Calculated band gap, Poisson's ratio and Debye temperature for crystals that contain selenium

For 6 crystals that contain selenium, the band gap, Poisson's ratio and Debye temperature were obtained from PBEsol calculations carried out in VASP 6.6.1, and the results are compiled below.

```
crystal           band gap (eV)  Poisson's ratio  elastic Debye temperature (K)
Sc4SeN3 (Pm-3m)           0.000           0.2077                         694.51
Sr3PbSe4 (Pm-3m)          1.283           0.2544                         238.62
Zn4TeSeS2 (Amm2)          0.753           0.3052                         288.15
ThSeO (P4/nmm)            0.586           0.2820                         328.95
Ni3Se2 (R32)              0.000           0.3125                         361.12
Fe2SeS3 (Pm)              0.621           0.1913                         639.45
```

As a general tendency, crystals whose band gap is larger have a lower Debye temperature. An exception is provided by Fe2SeS3 and ThSeO: Fe2SeS3 has the larger band gap (0.621 eV against 0.586 eV), yet its Debye temperature is higher (639.45 K against 328.95 K).

Calculated with PBEsol, band gaps typically fall below the measured values.